Crystals of space group R3m: calculated elastic constant C11, elastic constant C44 and Young's modulus

The table below collects the calculated elastic constant C11, elastic constant C44 and Young's modulus of 18 crystals of space group R3m, obtained with SevenNet-l3i5 in SevenNet. Only the mean atomic mass was not calculated, since it follows directly from the formula.

| crystal | C11 (GPa) | mean atomic mass (u) | C44 (GPa) | Young's modulus (GPa) |
|---|---|---|---|---|
| MgGaInO4 | 215.78 | 39.0 | 62 | 148 |
| Mg3Al2O6 | 230.05 | 20.3 | 54 | 144 |
| MgZn4S5 | 109.36 | 44.6 | 22 | 71 |
| Al5Sb4As | 73.88 | 69.7 | 16 | 48 |
| MgZn4Te2Se3 | 77.28 | 77.8 | 17 | 51 |
| CaZrCu2Sn2 | 108.91 | 82.6 | 34 | 77 |
| Li4CuAgSb2 | 75.77 | 55.3 | 11 | 35 |
| Zn3Cd2Te2S3 | 67.40 | 77.2 | 15 | 43 |
| TiZnSeC | 71.87 | 51.1 | 15 | 43 |
| Hg5Te4S | 54.83 | 154.5 | 10 | 32 |
| SiSnC2 | 302.32 | 42.7 | 81 | 231 |
| ZrSnPb2O6 | 209.72 | 72.0 | 35 | 128 |
| ZrHfAl4C5 | 350.92 | 39.8 | 117 | 302 |
| AlNiAg | 140.45 | 64.5 | 35 | 75 |
| Hf7NbC4 | 218.61 | 115.9 | 48 | 143 |
| Co2NiPtSi8 | 197.35 | 49.7 | 28 | 82 |
| KGdSeO | 92.06 | 72.8 | 17 | 58 |
| Li3VTe3S | 13.40 | 60.8 | 6 | 8 |

Where the elastic constant C44 is higher, the Young's modulus is usually higher too. Against this tendency, AlNiAg has a higher elastic constant C44 than Co2NiPtSi8 (35 GPa against 28 GPa) but a lower Young's modulus (75 GPa against 82 GPa).

The Young's modulus ranges from 8 GPa for Li3VTe3S to 302 GPa for ZrHfAl4C5. Splitting the table, the 4 crystals that contain carbon average 180 GPa in Young's modulus, and the rest 71 GPa.